## Results for films with (100) faces: surface energy, work function and mean nearest-neighbour distance

Listed in the table are the surface energy, work function and mean nearest-neighbour distance of 16 films with (100) faces, computed with PBEsol using the unnamed code.

| crystal | crystal structure | film | surface energy (J/m²) | work function (eV) | mean nearest-neighbour distance (Å) |
|---|---|---|---|---|---|
| TaW2Si6(100) | C2/m | 4.0 Å | 2.34 | 4.705 | 2.427 |
| CoCu2(100) | C2/m | 12.2 Å | 2.24 | 5.080 | 2.454 |
| Ti2InNi2(100) | P4_2/mnm | 10.3 Å | 2.18 | 3.868 | 2.476 |
| V2CoRuGe2(100) | Pmn2_1 | 3.8 Å | 1.98 | 4.627 | 2.319 |
| TiAl2(100) | Cmmm | 9.8 Å | 1.92 | 4.262 | 2.726 |
| Ni3Sn(100) | Pmmn | 6.3 Å | 1.70 | 4.860 | 2.529 |
| Zr2Sb(100) | I4/mmm | 8.2 Å | 1.66 | 3.767 | 2.908 |
| ZrPd7As2(100) | I4/mmm | 4.0 Å | 1.48 | 4.660 | 2.507 |
| AgAu2Pt3(100) | C2 | 9.3 Å | 1.35 | 5.558 | 2.747 |
| BaPt4Si4(100) | I4/m | 4.2 Å | 1.26 | 4.561 | 2.464 |
| ThBi2(100) | P4/nmm | 11.3 Å | 1.01 | 3.983 | 3.180 |
| SrZnAu5(100) | I-4m2 | 7.1 Å | 0.98 | 4.552 | 2.739 |
| LiSc(100) | P4/nmm | 8.0 Å | 0.94 | 3.014 | 3.037 |
| Sr2As(100) | I4/mmm | 11.9 Å | 0.50 | 2.500 | 3.158 |
| In3SbTe2(100) | Immm | 6.5 Å | 0.50 | 4.333 | 2.942 |
| AlSb(100) | Cmcm | 5.5 Å | 0.41 | 4.751 | 2.697 |

A larger mean nearest-neighbour distance and a lower surface energy tend to go together in these crystals, even if not every crystal fits the pattern. Not every pair follows this pattern. Compare TiAl2(100) and BaPt4Si4(100): TiAl2(100) has the larger mean nearest-neighbour distance, 2.726 Å to 2.464 Å, and still its surface energy, 1.92 J/m², is higher than the 1.26 J/m² of BaPt4Si4(100).